This table collects calculated minimum direct gaps for 7 crystals that contain indium. The calculations were carried out in VASP 6.6.1 with SCAN+rVV10. All structures had first been relaxed with r2SCAN, and these relaxed structures were then used for the calculations. The mean atomic mass was not calculated but simply worked out from each formula.

| crystal | structure | minimum direct gap (eV) | mean atomic mass (u) |
|---|---|---|---|
| Ga5InN6 | P3m1 | 1.05 | 46 |
| ZnGa2In2CdO8 | Pm | 1.29 | 48 |
| ZrIn2F6 | C2/m | 3.36 | 48 |
| ScIn3C3 | P6_3/mmc | 0.54 | 61 |
| ZnIn4P4S | R3m | 0.88 | 68 |
| AlIn4As2P3 | R3m | 0.67 | 73 |
| InCuTe2 | I-42d | 0.20 | 108 |

There is a general tendency for the mean atomic mass to be lower where the minimum direct gap is larger. ZrIn2F6 and Ga5InN6 are a case where the tendency fails, since ZrIn2F6 has the larger minimum direct gap (3.36 eV compared with 1.05 eV) but a mean atomic mass that is higher (48 u compared with 46 u). The minimum direct gap is largest for ZrIn2F6, at 3.36 eV, and smallest for InCuTe2, at 0.20 eV.